### Crystals that contain hydrogen compared by Debye temperature, shear modulus and mean nearest-neighbour distance

The table lists the Debye temperature, shear modulus and mean nearest-neighbour distance of 10 crystals that contain hydrogen, calculated with PET-OMAD-S in UPET.

| crystal | structure | elastic Debye temperature (K) | shear modulus (GPa) | mean nearest-neighbour distance (Å) |
|---|---|---|---|---|
| CsRbH2 | P4/mmm | 171.03 | 8.0 | 3.053 |
| K4H3Br | Pm-3m | 250.86 | 9.4 | 3.040 |
| Na4HCl3 | Pm-3m | 338.87 | 15.8 | 2.754 |
| Cs2HF | P4/mmm | 160.10 | 9.1 | 3.014 |
| K3NaH4S4 | P1 | 155.75 | 2.7 | 1.916 |
| Cs3RbH4 | Pm-3m | 155.09 | 7.4 | 3.088 |
| SrAlSnH | P3m1 | 299.32 | 28.9 | 2.189 |
| Zn2AsH | P4/mmm | 305.08 | 29.8 | 2.143 |
| K3NaH4 | Pm-3m | 338.39 | 11.7 | 2.723 |
| SrAl2H2 | P-3m1 | 443.93 | 34.7 | 1.912 |

At the extremes of shear modulus stand SrAl2H2 with 34.7 GPa and K3NaH4S4 with 2.7 GPa. Broadly, Debye temperature and shear modulus rise together, so a higher Debye temperature usually means a higher shear modulus. The trend fails for Na4HCl3 against Zn2AsH. With the higher Debye temperature (338.87 K against 305.08 K), Na4HCl3 has the lower shear modulus (15.8 GPa against 29.8 GPa). The 3 crystals that contain potassium average 7.9 GPa in shear modulus, the others 19.1 GPa.